The shear modulus, elastic constant C44 and bulk modulus shown here were calculated for 15 crystals that contain hafnium with UPET 0.3.1 at the PET-MAD-S 1.6 level.

```json
[
  {"crystal": "HfTi4NbC6", "structure": "P3m1", "shear modulus (GPa)": 179.52, "C44 (GPa)": 189.64, "bulk modulus (GPa)": 245.5},
  {"crystal": "HfSi4GeN8", "structure": "R3m", "shear modulus (GPa)": 189.56, "C44 (GPa)": 180.15, "bulk modulus (GPa)": 256.2},
  {"crystal": "HfSi4C5", "structure": "I-4", "shear modulus (GPa)": 117.55, "C44 (GPa)": 153.66, "bulk modulus (GPa)": 203.7},
  {"crystal": "HfMoC", "structure": "P31m", "shear modulus (GPa)": 111.50, "C44 (GPa)": 110.86, "bulk modulus (GPa)": 222.3},
  {"crystal": "HfTiN2", "structure": "P4/mmm", "shear modulus (GPa)": 140.14, "C44 (GPa)": 98.73, "bulk modulus (GPa)": 235.7},
  {"crystal": "Ba2ZrHfO6", "structure": "P4/mmm", "shear modulus (GPa)": 102.97, "C44 (GPa)": 90.79, "bulk modulus (GPa)": 157.4},
  {"crystal": "HfWSiC", "structure": "R3m", "shear modulus (GPa)": 90.19, "C44 (GPa)": 85.81, "bulk modulus (GPa)": 199.0},
  {"crystal": "Hf3Ru3As2P", "structure": "P-6", "shear modulus (GPa)": 85.51, "C44 (GPa)": 75.62, "bulk modulus (GPa)": 183.1},
  {"crystal": "HfC", "structure": "zinc blende", "shear modulus (GPa)": 52.09, "C44 (GPa)": 72.25, "bulk modulus (GPa)": 147.8},
  {"crystal": "HfO2", "structure": "fluorite", "shear modulus (GPa)": 117.12, "C44 (GPa)": 70.64, "bulk modulus (GPa)": 268.6},
  {"crystal": "Ba2Hf2H3N3", "structure": "P-4m2", "shear modulus (GPa)": 66.70, "C44 (GPa)": 65.66, "bulk modulus (GPa)": 105.1},
  {"crystal": "Hf2TaSi3C6", "structure": "P3m1", "shear modulus (GPa)": 88.62, "C44 (GPa)": 49.29, "bulk modulus (GPa)": 185.5},
  {"crystal": "YZrHf2", "structure": "P-6m2", "shear modulus (GPa)": 44.23, "C44 (GPa)": 39.21, "bulk modulus (GPa)": 70.8},
  {"crystal": "ZrHf5", "structure": "P-6m2", "shear modulus (GPa)": 46.37, "C44 (GPa)": 38.52, "bulk modulus (GPa)": 82.1},
  {"crystal": "HfZnF6", "structure": "R-3", "shear modulus (GPa)": 20.70, "C44 (GPa)": 30.60, "bulk modulus (GPa)": 14.5}
]
```

At 189.64 GPa, the elastic constant C44 of HfTi4NbC6 is the highest in the table. At 30.60 GPa, that of HfZnF6 is the lowest. Crystals with higher elastic constants C44 mostly have higher shear moduli as well. The trend does not always hold. HfWSiC has a higher elastic constant C44 than HfO2 (85.81 GPa against 70.64 GPa), yet its shear modulus is lower: 90.19 GPa compared with 117.12 GPa. HfC and Hf2TaSi3C6 also run against the trend. The elastic constant C44 of HfC is higher (72.25 GPa against 49.29 GPa), but the shear modulus of HfC, 52.09 GPa, is lower than the 88.62 GPa found for Hf2TaSi3C6.